### Maximum gap near the Fermi level, outward shift of the neighbours and maximum shift of a host atom for a set of point defects in crystals that contain selenium

The table below gives calculated values of the maximum gap near the Fermi level, outward shift of the neighbours and maximum shift of a host atom for 12 point defects in crystals that contain selenium. All calculations used PBEsol as implemented in the unnamed plane-wave code.

```
crystal      crystal structure                                                                          defect  max. gap near the Fermi level (eV)  mean outward shift of neighbours (Å)  max. shift of a host atom (Å)
Cd3HgTe2SeS                 Cm                                                    Se vacancy, cell of 31 atoms                               0.657                                -0.185                           1.98
Cd3TeSe2                Cmc2_1                                                    Te vacancy, cell of 35 atoms                               1.145                                -0.376                           1.06
MgZn6Te2Se5                R3m                                      Se vacancy (site 5 of 5), cell of 41 atoms                               0.243                                -0.274                           0.74
Ge2SeS                       –                                              S vacancy, sheet, cell of 35 atoms                               0.580                                -0.388                           0.61
Zn5Se2S3                   R3m                                       S vacancy (site 2 of 3), cell of 29 atoms                               1.445                                -0.229                           0.52
Zn2HgTe2Se                  Cm  Hg-on-Se antisite, +4.5% biaxial strain in the (10-10) plane, cell of 24 atoms                               0.257                                 0.133                           0.40
Bi3SbTe5Se                   –                               Te vacancy (site 5 of 5), sheet, cell of 19 atoms                               0.417                                -0.088                           0.20
Pb2SeS                    P2/m                                      Pb vacancy (site 2 of 4), cell of 23 atoms                               0.331                                 0.105                           0.17
Pb7Se2S5                  C2/m                                                    Se vacancy, cell of 27 atoms                               0.247                                -0.109                           0.13
Zn3Cd4SeS6                 R3m                                Se-on-S antisite (site 1 of 6), cell of 42 atoms                               0.691                                 0.087                           0.11
Zn3Be2SeS4                 R3m                                Se-on-S antisite (site 2 of 4), cell of 40 atoms                               2.092                                 0.081                           0.10
Ca3SnSe4                  Pmmm                                             Ca-on-Sn antisite, cell of 32 atoms                               1.244                                -0.030                           0.03
```

Across the table, outward shift of the neighbours and maximum shift of a host atom broadly move in opposite directions. For the Hg-on-Se antisite in Zn2HgTe2Se and the Ca-on-Sn antisite in Ca3SnSe4, the trend does not hold: the outward shift of the neighbours is 0.133 Å for the Hg-on-Se antisite in Zn2HgTe2Se and -0.030 Å for the Ca-on-Sn antisite in Ca3SnSe4, whereas the maximum shift of a host atom is 0.40 Å and 0.03 Å, respectively, so the maximum shift of a host atom of the Hg-on-Se antisite in Zn2HgTe2Se is larger. Likewise, the Se vacancy in Cd3HgTe2SeS shows a larger outward shift of the neighbours than the S vacancy in Ge2SeS (-0.185 Å and -0.388 Å, respectively) but a maximum shift of a host atom that is larger (1.98 Å against 0.61 Å). Among the crystals listed, the largest outward shift of the neighbours is found for the Hg-on-Se antisite in Zn2HgTe2Se, at 0.133 Å, while the S vacancy in Ge2SeS has the smallest, at -0.388 Å.